# Calculated Debye temperature and longitudinal speed of sound of crystals of four elements

Using MACE 0.3.16 with MACE-MPA-0+D3(BJ), we computed the Debye temperature and longitudinal speed of sound for a set of 9 crystals of four elements, listed in the table that follows.

| crystal | elastic Debye temperature (K) | longitudinal speed of sound (km/s) |
|---|---|---|
| Mg4TiSnO8 (P2/m) | 684.6 | 7.9 |
| MgZn2Be2O5 (Cm) | 592.0 | 7.2 |
| BaSrZr2O6 (Cmcm) | 504.2 | 6.7 |
| MgZn2CdO4 (R3m) | 349.6 | 5.5 |
| Ba2SiGeN4 (I-4) | 382.7 | 5.5 |
| YBiS2O (P4/nmm) | 283.1 | 4.5 |
| ScBiTeO2 (I4mm) | 280.1 | 4.3 |
| AlCd2CuTe4 (I-42m) | 173.0 | 3.5 |
| Cd8Te6SeS (Pmm2) | 152.0 | 3.2 |

- At the top of the range, the longitudinal speed of sound of Mg4TiSnO8 is highest, at 7.9 km/s. At the bottom sits Cd8Te6SeS, with 3.2 km/s.
- The Debye temperature and the longitudinal speed of sound follow each other fairly well. A higher Debye temperature usually means a higher longitudinal speed of sound.
- The mean longitudinal speed of sound is 3.7 km/s among the 3 crystals that contain tellurium and 6.2 km/s among the rest.